## Calculated maximum gap near the Fermi level and maximum shift of a host atom for point defects in crystals that contain aluminium

Here we list maximum gap near the Fermi level and maximum shift of a host atom for 8 point defects in crystals that contain aluminium. The calculations used rVV10 and were run in the unnamed plane-wave code.

```
crystal        crystal structure                                                defect  max. gap near the Fermi level (eV)  max. shift of a host atom (Å)
Al2Se5                      C2/m                     Al interstitial, cell of 36 atoms                               1.093                          1.447
AlGa7Se5S3                  P3m1            Se vacancy (site 1 of 5), cell of 47 atoms                               0.556                          0.325
AlGa2Te3                    C2/m                     Xe interstitial, cell of 37 atoms                               0.276                          1.413
Al3Ga5Se4S4                 P3m1     Al-on-Ga antisite (site 2 of 5), cell of 48 atoms                               0.754                          0.078
Li3AlGa2Se3S3                 Cm            Li vacancy (site 2 of 2), cell of 35 atoms                               0.605                          0.115
AlB5N6                        Cm             N vacancy (site 1 of 6), cell of 35 atoms                               0.971                          0.309
AlGe2SbTe5                  P3m1  Te vacancy (next to 3 Ge and 3 Sb), cell of 35 atoms                               0.266                          0.302
Al4TeSeS2                   P3m1                    S-on-Te antisite, cell of 72 atoms                               0.905                          0.115
```

In this table, the maximum shift of a host atom says little about the maximum gap near the Fermi level. For the 4 crystals that contain sulfur, the maximum shift of a host atom averages 0.158 Å. For the remaining crystals it averages 0.868 Å. The Al interstitial in Al2Se5 has the largest maximum shift of a host atom in the table, 1.447 Å. The Al-on-Ga antisite in Al3Ga5Se4S4 has the smallest maximum shift of a host atom, 0.078 Å.